### Calculated work function and density of states near the Fermi level of films with (100) faces

We report calculated work function and density of states near the Fermi level for 13 films with (100) faces. Calculations used PBE in CP2K.

```
crystal	crystal structure	film	work function (eV)	DOS within 0.2 eV of the Fermi level (states/eV per atom)
RuWO4(100)	Cmmm	3.4 Å	5.96	1.0
IrMo(100)	Pmma	13.4 Å	4.92	0.8
AlCu3(100)	Pmmn	8.5 Å	4.80	0.4
AlNi2Sb(100)	Pmn2_1	5.8 Å	4.75	0.6
Al5CoCu(100)	–	9 Å, Cu at the surface	4.69	0.4
HfNi2Si2(100)	I4/mmm	7.5 Å	4.60	0.8
LiNiP(100)	P4/nmm	3.7 Å	4.30	0.5
Si2Ge3Pb(100)	I-4m2	4.1 Å	4.28	0.5
RbRuMoAs2(100)	I-4m2	3.9 Å	4.06	1.0
LaPdRuSn2(100)	I-4m2	4.5 Å	4.01	0.6
HfNb3N4(100)	Imm2	7.5 Å	3.89	0.6
Zr4Hf2C3N3(100)	C2/m	14.7 Å	3.22	0.3
LaScTe(100)	P4/nmm	6.7 Å	3.00	1.2
```

The work function ranges from 3.00 eV for LaScTe(100) to 5.96 eV for RuWO4(100). Work function varies independently of density of states near the Fermi level across the listed crystals, as far as the table shows.